**Films that contain silicon: surface energy relative to the bulk and H2, electron affinity, ionisation energy and minimum direct gap**

For 7 films that contain silicon, the surface energy relative to the bulk and H2, electron affinity, ionisation energy and minimum direct gap were calculated with r2SCAN in VASP and collected in the table below.

| crystal | crystal structure | film | surface energy against bulk and H2 (J/m²) | electron affinity (eV) | ionisation energy (eV) | minimum direct gap (eV) |
|---|---|---|---|---|---|---|
| SiC(110) | zinc blende | 9.2 Å, H-capped | −0.04 | 2.9 | 5.3 | 2.41 |
| Si4GeSn(11-20) | P3m1 | 4.0 Å, H-capped | 0.15 | 2.9 | 5.2 | 2.27 |
| Si3Sn(100) | Pmn2_1 | 8.1 Å, H-capped | 0.17 | 3.5 | 4.8 | 1.36 |
| SiSn(010) | Imm2 | 11.1 Å, H-capped | 0.23 | 3.8 | 4.7 | 0.93 |
| SiGe2(100) | Imma | 4.0 Å, H-capped | 0.25 | 2.7 | 5.1 | 2.38 |
| Si2Ge3Sn(100) | I-4m2 | 4.1 Å, H-capped | 0.26 | 3.1 | 4.8 | 1.66 |
| SiGe(010) | Ama2 | 11.1 Å, H-capped | 0.56 | 3.6 | 4.9 | 1.34 |

In most pairs of crystals, the one with the larger minimum direct gap had the smaller electron affinity. Not every pair followed it. SiC(110) had a larger minimum direct gap than SiGe2(100) (2.41 eV against 2.38 eV), but an electron affinity of 2.9 eV, which was larger than the 2.7 eV of SiGe2(100). The minimum direct gap ranged from 0.93 eV for SiSn(010) to 2.41 eV for SiC(110).